# How crystals of three elements compare in mean nearest-neighbour distance, formation energy and density

None of the numbers below were measured. The mean nearest-neighbour distance, formation energy and density of these 10 crystals of three elements were calculated with PBEsol in VASP. Mean atomic masses need no calculations of this kind, since the formula fixes them.

```
crystal,mean nearest-neighbour distance (Å),mean atomic mass (u),formation energy (eV/atom),density (g/cm³)
Li3InO2 (Cmme),1.930,28,-1.29,3.36
CaBAs (C2/m),2.263,42,0.24,3.39
LiNb2O5 (Pnma),1.888,34,-2.55,4.24
WMoO6 (I4/mmm),1.877,47,-2.07,5.68
InCuF4 (R-3m),2.192,42,-1.86,5.79
CdSnN2 (R3m),2.088,65,0.28,6.83
LiLa2Ag3 (R-3m),2.916,101,-0.15,7.71
Fe3CoNi (R3m),2.451,57,0.07,8.91
Al6RhIr5 (P4/mmm),2.582,102,-0.97,12.73
Cu3Ag3Au2 (P4mm),2.659,114,-0.02,12.76
```

Of all the crystals here, LiLa2Ag3 has the largest mean nearest-neighbour distance (2.916 Å) and WMoO6 the smallest (1.877 Å). Look down the table and a trend appears: crystals whose mean nearest-neighbour distance is larger usually have a mean atomic mass that is higher.

Compare Li3InO2 with WMoO6. Li3InO2 has a larger mean nearest-neighbour distance, 1.930 Å against 1.877 Å, and still its mean atomic mass, at 28 u, is lower than that of WMoO6, at 47 u. A further case involves CaBAs and CdSnN2: although CaBAs has the larger mean nearest-neighbour distance, 2.263 Å to the 2.088 Å of CdSnN2, the mean atomic mass of CaBAs is lower, 42 u against 65 u.